Table of band gaps for crystals of space group P-1

We now look at 14 crystals of space group P-1. Their band gaps, as given below, come from r2SCAN calculations carried out in VASP 6.6.1. Before these calculations, the structures were relaxed with a different method, PBE. We should keep in mind that the mean atomic mass comes from the formula alone, not from the calculations.

```
crystal     band gap (eV)  mean atomic mass (u)
Cs2Li2SiO4          4.403                 41.31
Al2SiO5             6.123                 20.26
BaFe2P2O8           0.246                 33.77
CaZnPt2F12          2.714                 45.22
AgGeF6              0.000                 36.81
TaAlO4              3.986                 45.32
AlCu                0.000                 45.26
HfSiGe2O8           2.754                 39.99
BiSbAs2O10          1.452                 45.76
Mo6PbSe4S4          0.000                 81.80
HfSiSn2O8           2.947                 47.67
Pb5TeS4             0.844                129.18
V4HCl               0.000                 40.04
Zr2HfTiO8           2.841                 44.73
```

For this set of crystals, the mean atomic mass and the band gap vary without any clear link between them. Although CaZnPt2F12 and AlCu share nearly the same mean atomic mass, 45.22 u and 45.26 u, they differ clearly in band gap, which is 2.714 eV for CaZnPt2F12 and 0.000 eV for AlCu. Averaged over the 4 crystals that contain silicon, the band gap is 4.057 eV, compared with 1.208 eV for the remaining crystals.